Calculated density, mean nearest-neighbour distance and band gap of crystals of space group Pmc2_1

For 12 crystals of space group Pmc2_1, the density, mean nearest-neighbour distance and band gap were calculated with rev-vdW-DF2 in CP2K and are given in the table.

| crystal | density (g/cm³) | mean nearest-neighbour distance (Å) | band gap (eV) |
|---|---|---|---|
| ZrSiO4 | 2.9 | 1.760 | 4.38 |
| LiTeH | 3.3 | 2.066 | 1.89 |
| TaNbCu2S6 | 5.0 | 2.297 | 0.26 |
| Ni2SiGe | 7.0 | 2.310 | 0.00 |
| TaNbAg2S6 | 5.1 | 2.394 | 0.34 |
| VPt2Si3 | 10.0 | 2.442 | 0.00 |
| Mo2SeS3 | 5.4 | 2.443 | 0.83 |
| Pt2MoSi3 | 10.6 | 2.448 | 0.00 |
| NbPt2Si3 | 10.1 | 2.467 | 0.00 |
| Ge2TeSe | 5.5 | 2.657 | 0.50 |
| Sn2SeS | 5.3 | 2.726 | 0.77 |
| Sn2TeSe | 5.8 | 2.868 | 0.51 |

In general, the band gap is smaller where the density is higher. The tendency does not hold for Mo2SeS3 and TaNbCu2S6. Although Mo2SeS3 has a higher density, 5.4 g/cm³ against 5.0 g/cm³, its band gap of 0.83 eV is larger than the 0.26 eV of TaNbCu2S6. The tendency likewise fails for Sn2TeSe and TaNbAg2S6. With 5.8 g/cm³, Sn2TeSe exceeds TaNbAg2S6 (5.1 g/cm³) in density, yet the band gap of Sn2TeSe (0.51 eV) is larger than that of TaNbAg2S6 (0.34 eV).